### Density of states near the Fermi level and formation energy of crystals that contain tungsten

For 11 crystals that contain tungsten, the table gives the density of states near the Fermi level and formation energy. These are calculated values, obtained with PBEsol in Quantum ESPRESSO. The mean atomic mass column is read off the formula of each crystal and was not calculated.

| crystal | DOS within 0.2 eV of the Fermi level (states/eV per atom) | mean atomic mass (u) | formation energy (eV/atom) |
|---|---|---|---|
| Zr2W (Cmmm) | 1.326 | 122.1 | 0.15 |
| VW2SiGe5 (Cm) | 0.353 | 90.0 | -0.16 |
| TaWCN (P-6m2) | 0.179 | 97.7 | -0.64 |
| WMoB4 (R3m) | 0.304 | 53.8 | -0.44 |
| Ni2WSn (Heusler) | 1.105 | 105.0 | 0.19 |
| WP (I4_1md) | 0.529 | 107.4 | -0.46 |
| VW3CN3 (P3m1) | 0.431 | 82.1 | -0.51 |
| WAs2 (I4/mmm) | 0.641 | 111.2 | 0.19 |
| TaVWSi6 (I4mm) | 0.268 | 64.9 | -0.49 |
| WMoC (I-4m2) | 0.410 | 97.3 | -0.09 |
| RuW3CN3 (P3m1) | 0.606 | 88.3 | -0.10 |

On the whole, the formation energy is higher where the density of states near the Fermi level is higher, although this is a tendency and not a strict rule. VW3CN3 and WMoB4 go against the tendency. Although the density of states near the Fermi level of VW3CN3 is higher (0.431 states/eV per atom versus 0.304 states/eV per atom), its formation energy is lower than that of WMoB4 (-0.51 eV/atom versus -0.44 eV/atom). The density of states near the Fermi level ranges from 0.179 states/eV per atom for TaWCN up to 1.326 states/eV per atom for Zr2W.